This table collects the ionisation energy, surface energy and band gap of 9 films that contain gallium. Each value was calculated in the unnamed plane-wave code with HSE06.

| crystal | crystal structure | film | ionisation energy (eV) | surface energy (J/m²) | band gap (eV) |
|---|---|---|---|---|---|
| SrAlGaSe4(101) | P4/nbm | 9.6 Å | 6.325 | 0.56 | 2.9 |
| Ga2In2Te5S(010) | Cm | 8.3 Å | 5.922 | 0.21 | 2.1 |
| GaBiO3(001) | Pcca | 14.9 Å | 5.424 | 1.37 | 3.0 |
| RbGaSbH(11-20) | P3m1 | 6.5 Å | 4.093 | 0.36 | 1.7 |
| Ga2O3(100) | Pbcn | 11.0 Å | 7.511 | 1.20 | 4.0 |
| TaGaO4(001) | P2/c | 9.9 Å | 8.010 | 1.44 | 4.6 |
| GaAg2BS4(100) | I-4 | 13.7 Å | 6.319 | 0.66 | 2.2 |
| NbGaO4(010) | P2/c | 11.1 Å | 8.442 | 1.12 | 4.4 |
| Ga2GeTe(110) | I-42d | 16.8 Å | 4.926 | 0.57 | 1.1 |

The highest surface energy in the table belongs to TaGaO4(001) (1.44 J/m²), the lowest to Ga2In2Te5S(010) (0.21 J/m²). The surface energy and the band gap tend to rise together: where the surface energy is higher, the band gap is mostly larger too.

The comparison of GaBiO3(001) with NbGaO4(010) departs from the trend: the surface energy is 1.37 J/m² for GaBiO3(001) and 1.12 J/m² for NbGaO4(010), but the band gap is 3.0 eV and 4.4 eV, so GaBiO3(001) has the smaller value. Likewise, Ga2GeTe(110) has a higher surface energy than Ga2In2Te5S(010) (0.57 J/m² versus 0.21 J/m²), while its band gap is smaller, at 1.1 eV against 2.1 eV.